# Change in volume per atom and distance to the site's neighbours of point defects in crystals that contain tin

The table below covers 15 point defects in crystals that contain tin. The change in volume per atom and distance to the site's neighbours in it were calculated with rigid-ion Morse, using LAMMPS.

```json
[
  {"crystal": "GeSnO4", "crystal structure": "Pmn2_1", "defect": "Si-doped, cell of 24 atoms", "change in volume (%)": -4.2, "mean distance to neighbours (Å)": 1.8708},
  {"crystal": "Mg2Sn3O8", "crystal structure": "P6_3mc", "defect": "Zn-doped, cell of 26 atoms", "change in volume (%)": -0.3, "mean distance to neighbours (Å)": 2.0290},
  {"crystal": "Mg2GeSnO6", "crystal structure": "R3", "defect": "Si-doped, cell of 40 atoms", "change in volume (%)": -0.8, "mean distance to neighbours (Å)": 1.8557},
  {"crystal": "SrSnO3", "crystal structure": "Pnma", "defect": "Zr-doped, cell of 40 atoms", "change in volume (%)": 0.7, "mean distance to neighbours (Å)": 2.0819},
  {"crystal": "GeSn3O8", "crystal structure": "P2", "defect": "Ti-doped, cell of 24 atoms", "change in volume (%)": -1.7, "mean distance to neighbours (Å)": 1.9697},
  {"crystal": "ZrSn3O8", "crystal structure": "Immm", "defect": "Ti-doped, cell of 24 atoms", "change in volume (%)": -1.6, "mean distance to neighbours (Å)": 1.9980},
  {"crystal": "Ba2ZrSnO6", "crystal structure": "Fm-3m", "defect": "Ti-doped, cell of 40 atoms", "change in volume (%)": -1.1, "mean distance to neighbours (Å)": 2.0072},
  {"crystal": "Mg4GeSnO8", "crystal structure": "P3m1", "defect": "Zn-doped, cell of 28 atoms", "change in volume (%)": -0.2, "mean distance to neighbours (Å)": 2.2499},
  {"crystal": "SnSiO4", "crystal structure": "Cmmm", "defect": "Zr-doped, +2% biaxial strain in the (001) plane, cell of 24 atoms", "change in volume (%)": 0.6, "mean distance to neighbours (Å)": 2.0813},
  {"crystal": "MgSnO3", "crystal structure": "R-3", "defect": "Si-doped, cell of 40 atoms", "change in volume (%)": -2.1, "mean distance to neighbours (Å)": 1.8837},
  {"crystal": "ZnSnO3", "crystal structure": "R32", "defect": "Mg-doped, cell of 40 atoms", "change in volume (%)": 0.3, "mean distance to neighbours (Å)": 2.1613},
  {"crystal": "CaSnO3", "crystal structure": "cubic perovskite", "defect": "Sr-doped, cell of 40 atoms", "change in volume (%)": 0.5, "mean distance to neighbours (Å)": 2.8610},
  {"crystal": "Ba3ZrSn2O9", "crystal structure": "P4/mmm", "defect": "Sr-doped, cell of 30 atoms", "change in volume (%)": -0.6, "mean distance to neighbours (Å)": 2.9194},
  {"crystal": "SnO2", "crystal structure": "P4_2/mnm", "defect": "Si-doped, cell of 24 atoms", "change in volume (%)": -3.9, "mean distance to neighbours (Å)": 1.8940},
  {"crystal": "BaSnO3", "crystal structure": "cubic perovskite", "defect": "Sr-doped, cell of 40 atoms", "change in volume (%)": -0.5, "mean distance to neighbours (Å)": 2.8917}
]
```

There's a tendency here. Where the change in volume per atom is larger, the distance to the site's neighbours is usually larger as well. Against the trend, Zr-doped SnSiO4 has a larger change in volume per atom than Sr-doped Ba3ZrSn2O9, 0.6 % against −0.6 %, and a distance to the site's neighbours that is smaller, 2.0813 Å against 2.9194 Å. Likewise for Zr-doped SrSnO3 and Sr-doped BaSnO3: Zr-doped SrSnO3 comes with the larger change in volume per atom (0.7 % versus −0.5 %), and still the distance to the site's neighbours of Zr-doped SrSnO3 is smaller than that of Sr-doped BaSnO3, 2.0819 Å as opposed to 2.8917 Å. Averaged over the 3 crystals that contain barium, the distance to the site's neighbours is 2.6061 Å, while the others come to 2.0780 Å.